Results for point defects in crystals that contain titanium: density of states near the Fermi level, maximum shift of a host atom and defect formation energy

Here we collect density of states near the Fermi level, maximum shift of a host atom and defect formation energy of 9 point defects in crystals that contain titanium, each value calculated with PBE using Quantum ESPRESSO.

```
crystal      crystal structure                                                            defect  DOS within 0.4 eV of the Fermi level (states/eV per atom)  max. shift of a host atom (Å)  defect formation energy (eV)
Ti2O3                     R-3c                                       O vacancy, cell of 39 atoms                                                      0.539                           0.08                           5.8
HfTi2NbN4                 P3m1                                      Hf vacancy, cell of 31 atoms                                                      0.304                           0.06                           2.1
TiRu                 CsCl type                                  O interstitial, cell of 33 atoms                                                      0.344                           0.40                          -1.2
ZrTiN2                    R-3m                               Zr-on-Ti antisite, cell of 28 atoms                                                      0.397                           0.05                           0.1
Ti2N                  I4_1/amd                                       N vacancy, cell of 29 atoms                                                      0.613                           0.08                           0.5
HfTi2N3                   Immm                               Hf-on-Ti antisite, cell of 30 atoms                                                      0.408                           0.05                           0.1
TiAu                    P4/nmm                                  B interstitial, cell of 33 atoms                                                      0.614                           0.40                           1.2
HfTiW4                   F-43m                                Hf-on-W antisite, cell of 24 atoms                                                      0.557                           0.05                           0.8
TiTa2Si4Ge2                 C2  Si vacancy (next to 2 Ge, 7 Si, 2 Ta and 3 Ti), cell of 26 atoms                                                      0.383                           0.13                           2.3
```

The defect formation energy does not follow the maximum shift of a host atom in any clear way here. For the defect formation energy, the O vacancy in Ti2O3 leads the table with 5.8 eV, and the O interstitial in TiRu comes last with -1.2 eV.